**Computed ionisation energy, electron affinity and minimum direct gap for films with (010) faces**

All values in the table were calculated with HSE06@PBE using GPAW. They cover the ionisation energy, electron affinity and minimum direct gap of 12 films with (010) faces. The structures used here come from an earlier relaxation with PBE.

```
crystal          crystal structure    film  ionisation energy (eV)  electron affinity (eV)  minimum direct gap (eV)
RbAuBr3(010)                  C2/m   7.5 Å                    7.32                    5.12                    2.200
SiGeO4(010)                     Pc  21.4 Å                    9.45                    4.74                    4.728
SiO2(010)                       Cc  13.2 Å                    7.90                    4.40                    3.500
Al5GaAs4P2(010)                 Cm  18.0 Å                    5.70                    4.05                    2.183
Zn2CdSe2S(010)                  Cm   8.1 Å                    6.49                    3.82                    2.673
MgZnO2(010)                 Pmc2_1   5.7 Å                    7.85                    3.79                    4.057
Ga3As2P(010)                  Imm2  18.0 Å                    5.35                    3.76                    1.628
AlAgTeSe(010)                   Cc  13.2 Å                    6.03                    3.74                    2.344
ZnCdHgTe3(010)                Imm2   6.9 Å                    5.54                    3.72                    1.817
Mg2ZnO3(010)                  C2/m  13.6 Å                    6.53                    3.31                    3.220
GaAlN2(010)                 Pmc2_1  16.5 Å                    6.65                    3.21                    3.550
HfO2(010)                   Pca2_1   5.0 Å                    8.39                    3.19                    5.300
```

Across the table, minimum direct gap and ionisation energy largely rise together. Zn2CdSe2S(010) and RbAuBr3(010) do not follow this: Zn2CdSe2S(010) has the larger minimum direct gap (2.673 eV against 2.200 eV), but its ionisation energy is lower (6.49 eV against 7.32 eV). Of the entries, 5 contain oxygen. Their mean minimum direct gap is 4.161 eV, compared with 2.342 eV for the remainder. Of all entries, the minimum direct gap is largest for HfO2(010), at 5.300 eV, and smallest for Ga3As2P(010), at 1.628 eV.